For 9 sheets that contain hafnium, the band gap, electron affinity and ionisation energy given below were obtained from LDA calculations performed with Quantum ESPRESSO. All structures used here were relaxed beforehand with PBE+D3(BJ).

```
crystal                   form  band gap (eV)  electron affinity (eV)  ionisation energy (eV)
HfTiS4            single layer          0.289                   5.901                     6.2
HfNCl                 2 layers          2.142                   4.264                     6.4
HfSeS                 2 layers          0.561                   5.366                     5.9
HfSe2     parallel, Se over Se          0.340                   5.339                     5.7
HfBrN                 3 layers          1.842                   4.500                     6.3
HfPtS4                3 layers          0.750                   5.451                     6.2
ZrHfS4                4 layers          0.849                   5.639                     6.5
Zr3HfSe8              2 layers          0.221                   5.492                     5.7
ZrHfSe4           single layer          0.324                   5.384                     5.7
```

The largest band gap in the table is that of HfNCl, at 2.142 eV, whereas Zr3HfSe8, at 0.221 eV, has the smallest. The band gap tends to be larger where the ionisation energy is higher, although the trend is not strict. One departure from the trend involves HfTiS4 and HfSe2: HfTiS4 has the higher ionisation energy of the two (6.2 eV versus 5.7 eV) but the smaller band gap (0.289 eV versus 0.340 eV). Separating the 4 crystals that contain selenium from the others gives mean values of the band gap of 0.362 eV and 1.174 eV, respectively.